A table of formation energies for crystals that contain tantalum

In this example, GPAW and PBEsol were used to calculate the formation energies for 18 crystals that contain tantalum, and the results are collected in the table below. The mean atomic mass in the table is not a calculated result. It follows directly from the chemical formula.

```
crystal	structure	mean atomic mass (u)	formation energy (eV/atom)
TaNi6Si4	P-6m2	58.68	-0.589
TaCuTe3	Amm2	125.46	0.060
Ta5NbV2S12	P321	74.21	-1.266
Hf3Ta2Al3	P6_3/mcm	122.29	-0.313
TaNb2PO10	P-4	39.84	-2.554
ZrTa5C6	P2/m	89.00	-0.738
TaNbP2	Imm2	83.95	-1.073
TaNbCo6	P4/mmm	78.43	-0.243
Ta2NbW3C5	P1	96.94	-0.316
TaCoCu	Cmcm	101.14	-0.030
TaI4	P4/mcc	137.71	-0.594
Ta4Nb2N3	C2/m	105.74	-1.073
TaNb2WO8	P-1	56.55	-2.448
Sr4Ti2TaNbO12	I4/mmm	45.60	-3.120
Y4TaNb2SbO16	C2	45.84	-3.088
TaNb3Co12	Pmm2	72.93	-0.237
Hf3Ta2	P3m1	179.47	0.209
TaZnO3	cubic perovskite	58.87	-1.909
```

Among these crystals, Hf3Ta2 has the highest formation energy (0.209 eV/atom). The lowest value, -3.120 eV/atom, is found for Sr4Ti2TaNbO12. As a general pattern, the mean atomic mass tends to be higher where the formation energy is higher. Some crystals may not follow it.

Exceptions do occur, such as TaNb3Co12 compared with Ta4Nb2N3. With -0.237 eV/atom against -1.073 eV/atom, TaNb3Co12 has the higher formation energy, but its mean atomic mass (72.93 u) is lower than that of Ta4Nb2N3 (105.74 u). Splitting the table into two groups helps. Those that contain oxygen, 5 crystals in all, average -2.624 eV/atom in formation energy, compared with -0.477 eV/atom for the rest.